Each row of the table corresponds to one of 10 point defects in crystals that contain ruthenium and gives its density of states near the Fermi level and distance to the site's neighbours. The values were calculated with r2SCAN using VASP.

```json
[
  {"crystal": "Al2RhRu", "crystal structure": "P4/mmm", "defect": "25% Au", "DOS within 0.4 eV of the Fermi level (states/eV per atom)": 0.196, "mean distance to neighbours (Å)": 2.67},
  {"crystal": "Al4CuRu", "crystal structure": "P4/mmm", "defect": "12.5% Zn", "DOS within 0.4 eV of the Fermi level (states/eV per atom)": 0.331, "mean distance to neighbours (Å)": 2.76},
  {"crystal": "Al2CoRu", "crystal structure": "R-3m", "defect": "Zn-doped, cell of 32 atoms", "DOS within 0.4 eV of the Fermi level (states/eV per atom)": 0.352, "mean distance to neighbours (Å)": 2.73},
  {"crystal": "LaAl2Ru2B", "crystal structure": "P4/mmm", "defect": "12.5% C", "DOS within 0.4 eV of the Fermi level (states/eV per atom)": 0.366, "mean distance to neighbours (Å)": 2.05},
  {"crystal": "NbAl2Ru", "crystal structure": "I-4m2", "defect": "12.5% Zr", "DOS within 0.4 eV of the Fermi level (states/eV per atom)": 0.421, "mean distance to neighbours (Å)": 2.85},
  {"crystal": "LaRu2P2", "crystal structure": "I4/mmm", "defect": "Sb-doped, cell of 25 atoms", "DOS within 0.4 eV of the Fermi level (states/eV per atom)": 0.464, "mean distance to neighbours (Å)": 2.60},
  {"crystal": "Ru7B3", "crystal structure": "P6_3mc", "defect": "8.33% C", "DOS within 0.4 eV of the Fermi level (states/eV per atom)": 0.816, "mean distance to neighbours (Å)": 2.11},
  {"crystal": "Al7CuRu8", "crystal structure": "I4/mmm", "defect": "Zn-doped, cell of 32 atoms", "DOS within 0.4 eV of the Fermi level (states/eV per atom)": 0.819, "mean distance to neighbours (Å)": 2.59},
  {"crystal": "TaNbCo3Ru3", "crystal structure": "P-4m2", "defect": "16.7% Ir", "DOS within 0.4 eV of the Fermi level (states/eV per atom)": 0.965, "mean distance to neighbours (Å)": 2.68},
  {"crystal": "NbRu3", "crystal structure": "Cu3Au type", "defect": "4.17% Co", "DOS within 0.4 eV of the Fermi level (states/eV per atom)": 1.056, "mean distance to neighbours (Å)": 2.71}
]
```

The distances to the site's neighbours do not follow the densities of states near the Fermi level in any clear way across this set. The 3 crystals that contain niobium have a mean distance to the site's neighbours of 2.75 Å, compared with 2.50 Å for the rest. Of all entries, NbAl2Ru with 12.5% Zr has the largest distance to the site's neighbours, at 2.85 Å, while LaAl2Ru2B with 12.5% C has the smallest distance to the site's neighbours, at 2.05 Å. Although the density of states near the Fermi level of Ru7B3 with 8.33% C is close to that of Zn-doped Al7CuRu8, at 0.816 states/eV per atom compared with 0.819 states/eV per atom, the two crystals have clearly different distances to the site's neighbours, 2.11 Å for Ru7B3 with 8.33% C and 2.59 Å for Zn-doped Al7CuRu8.